# Crystals that contain titanium compared by density of states near the Fermi level and mean nearest-neighbour distance

Calculations with PBE in VASP give the density of states near the Fermi level and mean nearest-neighbour distance of 11 crystals that contain titanium, collected in the table below.

| crystal | structure | DOS within 0.2 eV of the Fermi level (states/eV per atom) | mean nearest-neighbour distance (Å) |
|---|---|---|---|
| TiZnGa2 | P4/mmm | 0.304 | 2.7786 |
| ZrTiSi2 | Cmmm | 0.556 | 2.6488 |
| TiVGe2 | Pmmm | 0.748 | 2.5933 |
| ZrTiSi4 | Amm2 | 0.237 | 2.5437 |
| TiTaCo6 | P4/mmm | 1.129 | 2.5437 |
| TiVCo2 | Pmm2 | 1.259 | 2.4997 |
| Zr3TiN4 | Pmmm | 0.381 | 2.2359 |
| ZrTiTaN3 | P3m1 | 0.422 | 2.1935 |
| ZrHf2Ti2N5 | Cm | 0.401 | 2.1895 |
| Hf2Ti2WN5 | Imm2 | 0.474 | 2.1743 |
| TiTaC2 | P6_3mc | 0.485 | 2.1017 |

Looking at mean nearest-neighbour distance alone, TiZnGa2 leads with 2.7786 Å, and TiTaC2 trails with 2.1017 Å. As for mean nearest-neighbour distance and density of states near the Fermi level, the table gives no sign that one tracks the other.